This table gathers the outward shift of the neighbours and maximum gap near the Fermi level of 16 point defects in crystals that contain sodium, all computed at the PBEsol level with the unnamed plane-wave code.

```
crystal      crystal structure                                                                                     defect  mean outward shift of neighbours (Å)  max. gap near the Fermi level (eV)
NaMgF3                    Pnma                                                  F vacancy (4-fold site), cell of 39 atoms                                  0.02                                5.22
NaLaZr2O6                 Imm2                                                        La-on-Na antisite, cell of 40 atoms                                 -0.09                                3.84
Na2SO4                    Fddd                                                               Na vacancy, cell of 41 atoms                                  0.18                                5.22
Na4SnO4                    P-1                                                               Sn vacancy, cell of 35 atoms                                  0.24                                1.25
Na4CuPdF8                  P-1                                                  F vacancy (site 3 of 4), cell of 27 atoms                                  0.13                                1.33
Na6WSnO8                    P2                                          Sn-on-Na antisite (site 1 of 6), cell of 32 atoms                                 -0.05                                0.77
NaLiAl2Se4              C222_1                                                               Na vacancy, cell of 31 atoms                                 -0.11                                2.47
NaSb                    P2_1/c                                                 Sb vacancy (site 2 of 2), cell of 31 atoms                                 -0.10                                0.26
Na2NiO2                   Immm                                                        Na-on-Ni antisite, cell of 35 atoms                                  0.27                                0.82
Na3VO4                   I-42m  V-on-Na antisite (site 1 of 2), +2.4% biaxial strain in the (001) plane, cell of 32 atoms                                 -0.35                                3.16
Na6S5O                    P31m                                                  S vacancy (site 2 of 3), cell of 35 atoms                                 -1.22                                1.18
Na2PbO2             P2_12_12_1                                        O vacancy (next to 5 Na and 1 Pb), cell of 39 atoms                                  0.11                                1.14
NaLiTaNbO6                  R3                                                        Nb-on-Na antisite, cell of 40 atoms                                 -0.21                                2.98
Na4SeSO8                  F222                                                 Na vacancy (site 2 of 2), cell of 27 atoms                                  0.11                                3.99
Na3Ag2Cl5                 Immm                                                 Na vacancy (site 1 of 2), cell of 29 atoms                                  0.11                                2.03
Na3Li3CdBr8               C2/m                                          Cd-on-Na antisite (site 1 of 2), cell of 30 atoms                                  0.04                                2.92
```

In this table, the outward shift of the neighbours and the maximum gap near the Fermi level show no clear relation to each other. The 3 crystals that contain sulfur have a mean outward shift of the neighbours of -0.31 Å, the others one of 0.00 Å.